# Computed mean nearest-neighbour distance and density for crystals that contain barium

These are calculated values, not measured ones: mean nearest-neighbour distance and density for 12 crystals that contain barium, computed with r2SCAN using GPAW. The mean atomic mass is given by the composition, so it does not come out of the calculations.

| crystal | structure | mean nearest-neighbour distance (Å) | density (g/cm³) | mean atomic mass (u) |
|---|---|---|---|---|
| Ba3Al3Si2Ge | R32 | 2.861 | 4.07 | 69 |
| BaSi | Cmcm | 2.963 | 4.31 | 83 |
| Ba2ZnN2 | I4/mmm | 2.152 | 5.38 | 74 |
| Ba2LaPO6 | Fm-3m | 2.050 | 6.40 | 54 |
| BaGaSn4 | P3m1 | 3.066 | 6.49 | 114 |
| BaCu2As2 | I4/mmm | 2.653 | 6.56 | 83 |
| Ba2FeMoO6 | Fm-3m | 2.147 | 6.58 | 52 |
| Ba4Zr2HfTiO12 | I4mm | 2.221 | 6.68 | 58 |
| BaTi2PbO6 | Amm2 | 2.029 | 6.80 | 54 |
| BaSrZnWO6 | F-43m | 2.124 | 7.27 | 57 |
| BaPb2 | CdI2 type | 3.248 | 8.01 | 184 |
| BaBi3 | Cu3Au type | 3.647 | 9.25 | 191 |

Ba3Al3Si2Ge sits at the low end with a density of 4.07 g/cm³, and BaBi3 at the high end with 9.25 g/cm³. I could not find a consistent link between the density and the mean atomic mass in these data.